The table brings together 6 crystals of three elements and their mean nearest-neighbour distance, elastic constant C11 and elastic constant C44, every figure the result of a calculation with LDA, run in GPAW.

| crystal | structure | mean nearest-neighbour distance (Å) | C11 (GPa) | C44 (GPa) |
|---|---|---|---|---|
| BaMg2Bi2 | P-3m1 | 3.0353 | 72 | 27 |
| Na3BiSe4 | I-43m | 2.7487 | 34 | 5 |
| AlGa3P4 | P-43m | 2.3508 | 139 | 66 |
| TaClF3 | cubic perovskite | 2.1575 | 450 | 9 |
| BaTiO3 | cubic perovskite | 2.1366 | 347 | 133 |
| ScB2C2 | P4/mbm | 1.6914 | 610 | 70 |

No crystal in the table has a mean nearest-neighbour distance above that of BaMg2Bi2, which comes to 3.0353 Å, and none falls below that of ScB2C2, at 1.6914 Å. Where the mean nearest-neighbour distance is larger, the elastic constant C11 is usually lower. One pair that breaks the pattern is BaMg2Bi2 and Na3BiSe4. Although BaMg2Bi2 has a larger mean nearest-neighbour distance (3.0353 Å, compared with 2.7487 Å for Na3BiSe4), its elastic constant C11 is higher (72 GPa, compared with 34 GPa).